Calculated volume per atom and formation energy of crystals that contain gold

Listed below are 14 crystals that contain gold with their volume per atom and formation energy. The values were calculated in SIESTA 5.4.2 at the PBE level.

<table>
<tr><th>crystal</th><th>volume per atom (Å³)</th><th>formation energy (eV/atom)</th></tr>
<tr><td>CuAuSnBi (P3m1)</td><td>23.12</td><td>0.0345</td></tr>
<tr><td>AuPt (P4/mmm)</td><td>16.89</td><td>0.0338</td></tr>
<tr><td>Au4Pb2SbP3 (Cm)</td><td>24.08</td><td>0.0313</td></tr>
<tr><td>Au2O3 (Fdd2)</td><td>13.86</td><td>0.0108</td></tr>
<tr><td>Ta6AuSb (Pm-3)</td><td>18.36</td><td>0.0057</td></tr>
<tr><td>AgAu (CsCl type)</td><td>18.16</td><td>-0.0259</td></tr>
<tr><td>Cu2Au (I4/mmm)</td><td>14.03</td><td>-0.0346</td></tr>
<tr><td>GaAuS2 (C2/m)</td><td>18.64</td><td>-0.1943</td></tr>
<tr><td>Ca6GaAu (C2/m)</td><td>32.77</td><td>-0.2898</td></tr>
<tr><td>ScHfGaAu (F-43m)</td><td>19.45</td><td>-0.5090</td></tr>
<tr><td>YAlAu (half-Heusler)</td><td>24.01</td><td>-0.5824</td></tr>
<tr><td>Ba2Au3Sb3O8 (R32)</td><td>16.82</td><td>-1.0458</td></tr>
<tr><td>Ba2Au3Bi3O8 (R32)</td><td>17.58</td><td>-1.0460</td></tr>
<tr><td>Li3AuCl4 (I4/mmm)</td><td>19.43</td><td>-1.3867</td></tr>
</table>

Within this table, no clear connection was found between the volume per atom of a crystal and its formation energy. A mean formation energy of -0.6937 eV/atom was found for the 3 crystals that contain oxygen, compared with -0.2652 eV/atom for the remaining ones. No crystal in the table had a formation energy above that of CuAuSnBi, which was 0.0345 eV/atom, or below that of Li3AuCl4, which was -1.3867 eV/atom.